For 10 crystals that contain indium, the formation energy and volume per atom were calculated with PET-OMAD-S, using UPET. The results are given in the following table.

| crystal | formation energy (eV/atom) | volume per atom (Å³) |
|---|---|---|
| CsInS2 (I-42d) | -0.942 | 31.316 |
| LiIn2AgSe4 (I-4) | -0.603 | 26.543 |
| ZnIn4HgS8 (F-43m) | -0.580 | 22.077 |
| InP2N3 (Cm) | -0.285 | 14.406 |
| AlIn4SbP4 (I-4) | -0.223 | 25.737 |
| AlIn2N3 (C2/m) | -0.191 | 11.314 |
| InGe2Sb3Te4Se4 (Cm) | -0.119 | 27.977 |
| In2SbP (Pmm2) | -0.100 | 29.706 |
| In4Ag3Au2Sn (Amm2) | -0.033 | 20.398 |
| In2B2Sb3P (P3m1) | 0.276 | 23.066 |

Within this set, the formation energy gives no clear indication of the volume per atom. Among these crystals the formation energy is highest for In2B2Sb3P (0.276 eV/atom) and lowest for CsInS2 (-0.942 eV/atom).